Substitution energy and maximum gap near the Fermi level of point defects in crystals that contain aluminium

The table lists the substitution energy and maximum gap near the Fermi level of 13 point defects in crystals that contain aluminium, calculated with r2SCAN in the unnamed plane-wave code.

<table>
<tr><th>crystal</th><th>crystal structure</th><th>defect</th><th>substitution energy (eV)</th><th>max. gap near the Fermi level (eV)</th></tr>
<tr><td>Al2In3As5</td><td>R3m</td><td>Pb-doped, cell of 40 atoms</td><td>1.56</td><td>0.2</td></tr>
<tr><td>Y3AlN4</td><td>R-3m</td><td>C-doped, cell of 32 atoms</td><td>4.26</td><td>0.3</td></tr>
<tr><td>Sc3AlN4</td><td>R-3m</td><td>Pb-doped, cell of 32 atoms</td><td>8.05</td><td>0.9</td></tr>
<tr><td>GaAlSb2</td><td>I-42d</td><td>B-doped, cell of 40 atoms</td><td>1.92</td><td>1.0</td></tr>
<tr><td>AlInAsP</td><td>Pmm2</td><td>Se-doped, cell of 32 atoms</td><td>0.75</td><td>1.4</td></tr>
<tr><td>AlGa3P4</td><td>P-4m2</td><td>Si-doped, cell of 32 atoms</td><td>2.04</td><td>1.5</td></tr>
<tr><td>Al2GaInN4</td><td>P-42m</td><td>Sn-doped, +1% biaxial strain in the (001) plane, cell of 32 atoms</td><td>2.82</td><td>2.0</td></tr>
<tr><td>Mg2AlAgTe4</td><td>I-42m</td><td>Cd-doped, cell of 40 atoms</td><td>1.27</td><td>2.2</td></tr>
<tr><td>Ga3AlN4</td><td>P3m1</td><td>C-doped, cell of 32 atoms</td><td>3.60</td><td>2.4</td></tr>
<tr><td>LaAlO3</td><td>R-3c</td><td>Ti-doped, cell of 40 atoms</td><td>0.92</td><td>3.5</td></tr>
<tr><td>AlGaO3</td><td>R32</td><td>Ge-doped, cell of 40 atoms</td><td>6.68</td><td>3.9</td></tr>
<tr><td>BaAl2O4</td><td>P6_322</td><td>S-doped, cell of 42 atoms</td><td>3.45</td><td>4.4</td></tr>
<tr><td>MgAl2O4</td><td>Cmcm</td><td>S-doped, cell of 70 atoms</td><td>6.17</td><td>4.7</td></tr>
</table>

The values show no clear connection between maximum gap near the Fermi level and substitution energy. For the 3 crystals that contain indium, the mean substitution energy is 1.71 eV. The rest have a mean of 3.84 eV. The defect energies refer to neutral defects, with atoms exchanged with the pure elements.